## Computed surface energy and mean nearest-neighbour distance of films with (010) faces

The table below lists the surface energy and mean nearest-neighbour distance of 12 films with (010) faces, calculated with rigid-ion Morse in LAMMPS.

```
crystal         crystal structure    film  surface energy (J/m²)  mean nearest-neighbour distance (Å)
Sr3Ca2O5(010)                C2/m   5.2 Å                  1.185                               2.4191
SrCa4O5(010)                 C2/m   6.8 Å                  1.347                               2.3517
Mg3ZnO4(010)                 C2/m   7.6 Å                  1.998                               2.0449
SnO2(010)                    Pbcn  11.7 Å                  1.938                               1.9878
TiSnO4(010)                  Cmmm  10.0 Å                  1.853                               1.9523
Mg2SnO4(010)                 Pbam   4.9 Å                  1.248                               1.9206
Li2ZnGeO4(010)               C2/m   7.3 Å                  1.794                               1.8798
TiGeO4(010)                  Cmmm   9.8 Å                  1.775                               1.8679
Mg2SiO4(010)                 Pbam   8.8 Å                  1.715                               1.8391
SiGeO4(010)                Pmn2_1   8.7 Å                  2.145                               1.7693
Sc2TiSiO7(010)                 Cm  13.1 Å                  1.512                               1.7537
Li4SiGeO6(010)                 Cm  14.2 Å                  0.766                               1.7380
```

Across these crystals, the surface energy gave no useful indication of the mean nearest-neighbour distance. The upper end of the mean nearest-neighbour distance range was 2.4191 Å, for Sr3Ca2O5(010). The lower end was 1.7380 Å, for Li4SiGeO6(010).